## Results for films with (010) faces that contain arsenic: band gap, mean nearest-neighbour distance, electron affinity and surface energy

The table lists the band gap, mean nearest-neighbour distance, electron affinity and surface energy of 9 films with (010) faces that contain arsenic, all calculated with PBE in GPAW 26.7.0.

| crystal | crystal structure | film | band gap (eV) | mean nearest-neighbour distance (Å) | electron affinity (eV) | surface energy (J/m²) |
|---|---|---|---|---|---|---|
| AlGa2As3(010) | Imm2 | 6.1 Å | 0.4 | 2.4816 | 4.85 | 0.599 |
| Al2GaAs3(010) | Imm2 | 6.1 Å | 0.3 | 2.4744 | 4.83 | 0.768 |
| Ga3AlAs4(010) | Cm | 8.2 Å | 1.1 | 2.4739 | 3.97 | 0.592 |
| Al3SbAs2(010) | Imm2 | 18.8 Å | 0.6 | 2.5107 | 4.24 | 0.703 |
| Al3Ga3Bi2SbAs3(010) | Cm | 6.4 Å | 0.2 | 2.5513 | 4.59 | 0.449 |
| In3AsP2(010) | Imm2 | 12.8 Å | 0.7 | 2.5760 | 4.30 | 0.587 |
| AlGa5As6(010) | Cm | 18.3 Å | 0.8 | 2.4832 | 4.15 | 0.572 |
| AlIn4As5(010) | Cm | 8.6 Å | 1.0 | 2.5827 | 4.04 | 0.477 |
| AlGa2SbAs2(010) | Imm2 | 18.8 Å | 0.6 | 2.5206 | 4.13 | 0.549 |

In most pairs of crystals, the one with the larger mean nearest-neighbour distance has the lower surface energy. Compare Al3SbAs2(010) and Ga3AlAs4(010): the mean nearest-neighbour distance is 2.5107 Å for Al3SbAs2(010) and 2.4739 Å for Ga3AlAs4(010), while the surface energy is 0.703 J/m² and 0.592 J/m². Against the tendency, the surface energy of Al3SbAs2(010) is higher. For Al2GaAs3(010) the mean nearest-neighbour distance is 2.4744 Å and the surface energy 0.768 J/m². For Ga3AlAs4(010) the values are 2.4739 Å and 0.592 J/m², close in the first and clearly different in the second. At the top of the mean nearest-neighbour distance range stands AlIn4As5(010) with 2.5827 Å. At the bottom stands Ga3AlAs4(010) with 2.4739 Å.